# Minimum direct gaps for a set of crystals of two elements

Here are the minimum direct gaps I calculated for 8 crystals of two elements, using evGW@r2SCAN as implemented in VASP 6.6.1. The geometries come from an earlier relaxation with PBEsol, not from these calculations. The column with the mean atomic mass needs no calculation, as it is fixed by the formula.

| crystal | structure | mean atomic mass (u) | minimum direct gap (eV) |
|---|---|---|---|
| Si9Ge | Imm2 | 32.54 | 1.4 |
| Y2Se3 | P-3m1 | 82.95 | 2.8 |
| PbI2 | Pnma | 153.67 | 3.5 |
| Y2S3 | P-3m1 | 54.80 | 3.6 |
| PbBr2 | Pnma | 122.34 | 4.8 |
| PbCl2 | Pnma | 92.70 | 5.9 |
| Y2O3 | P-3m1 | 45.16 | 6.9 |
| PbF2 | Pnma | 81.73 | 7.3 |

The minimum direct gap ranges from 1.4 eV for Si9Ge up to 7.3 eV for PbF2. The minimum direct gap and the mean atomic mass do not seem to be connected in any obvious way here. With each step down the group for the one element that changes, the minimum direct gap decreases, as the series Y2O3 6.9 eV, Y2S3 3.6 eV, Y2Se3 2.8 eV shows.